The table below lists 6 crystals of the CsCl type that contain lithium with their transverse speed of sound and bulk modulus. All values were calculated with PBEsol in VASP.

| crystal | transverse speed of sound (km/s) | bulk modulus (GPa) |
|---|---|---|
| BaLi | 1.558 | 11 |
| SrLi | 1.883 | 13 |
| LiMg | 3.652 | 26 |
| LiGd | 1.752 | 27 |
| LiTl | 1.461 | 33 |
| LiSc | 3.126 | 38 |

If you sort the crystals by transverse speed of sound, the bulk modulus does not rise or fall in any clear pattern. Of all crystals here, BaLi comes out with the lowest bulk modulus, 11 GPa. At the other end is LiSc, with 38 GPa.